# Maximum gap near the Fermi level and change in volume per atom for a set of point defects in crystals that contain tellurium

Using VASP with PBEsol, we calculated the maximum gap near the Fermi level and change in volume per atom of 10 point defects in crystals that contain tellurium. Here are the numbers.

```json
[
  {"crystal": "ZnTe", "crystal structure": "P6_422", "defect": "8.33% As", "max. gap near the Fermi level (eV)": 0.369, "change in volume (%)": -2.2},
  {"crystal": "Mg8TeSeS6", "crystal structure": "Cm", "defect": "12.5% Al", "max. gap near the Fermi level (eV)": 1.191, "change in volume (%)": -1.1},
  {"crystal": "KLiTe", "crystal structure": "P4/nmm", "defect": "12.5% Co, +1.5% biaxial strain in the (001) plane", "max. gap near the Fermi level (eV)": 0.486, "change in volume (%)": -0.9},
  {"crystal": "MgCd4Te2Se3", "crystal structure": "Cm", "defect": "Ga-doped, cell of 30 atoms", "max. gap near the Fermi level (eV)": 0.505, "change in volume (%)": -0.3},
  {"crystal": "Zn6Te5Se", "crystal structure": "P3m1", "defect": "6.67% Sb", "max. gap near the Fermi level (eV)": 0.360, "change in volume (%)": -0.3},
  {"crystal": "Zn2Cd2TeSe3", "crystal structure": "P3m1", "defect": "12.5% Al", "max. gap near the Fermi level (eV)": 0.425, "change in volume (%)": -0.1},
  {"crystal": "Ca2TeSe", "crystal structure": "P4/mmm", "defect": "As-doped, cell of 32 atoms", "max. gap near the Fermi level (eV)": 1.072, "change in volume (%)": 0.0},
  {"crystal": "Cd4Te3Se", "crystal structure": "Pmm2", "defect": "Sb-doped, cell of 32 atoms", "max. gap near the Fermi level (eV)": 0.365, "change in volume (%)": 0.9},
  {"crystal": "MgZnTe2", "crystal structure": "P-4m2", "defect": "In-doped, cell of 32 atoms", "max. gap near the Fermi level (eV)": 1.190, "change in volume (%)": 2.4},
  {"crystal": "Na2Ag2TeSe", "crystal structure": "P4mm", "defect": "Br-doped, cell of 24 atoms", "max. gap near the Fermi level (eV)": 0.309, "change in volume (%)": 6.2}
]
```

The change in volume per atom and the maximum gap near the Fermi level appear unrelated in this table, at least in any clear way.